This table covers 6 boron vacancies. Its columns hold the defect formation energy, maximum shift of a host atom and outward shift of the neighbours, which we obtain from PET-OMAD-S calculations in UPET.

```
crystal,crystal structure,defect,defect formation energy (eV),max. shift of a host atom (Å),mean outward shift of neighbours (Å)
LiB2C4,Cmmm,"B vacancy, cell of 27 atoms",4.24,0.15,0.07
MgAlB4,Immm,"B vacancy, cell of 23 atoms",2.39,0.16,0.12
CoNi2B3,Amm2,"B vacancy (site 1 of 4), cell of 35 atoms",0.71,0.11,-0.09
LaIr3B2,P6/mmm,"B vacancy, cell of 35 atoms",0.51,0.20,0.11
WB2,P6_3/mmc,"B vacancy (site 3 of 3), cell of 47 atoms",0.06,0.09,-0.09
WB,Cmcm,"B vacancy, cell of 27 atoms",-0.20,0.03,-0.02
```

Where the maximum shift of a host atom is larger, the outward shift of the neighbours tends to be larger too. Compare the B vacancy in CoNi2B3 and the B vacancy in WB. The maximum shift of a host atom of the B vacancy in CoNi2B3 is larger, 0.11 Å against 0.03 Å, but its outward shift of the neighbours is smaller: -0.09 Å against -0.02 Å.

These are neutral defects. Their energies use the pure elements as the reservoir for exchanged atoms.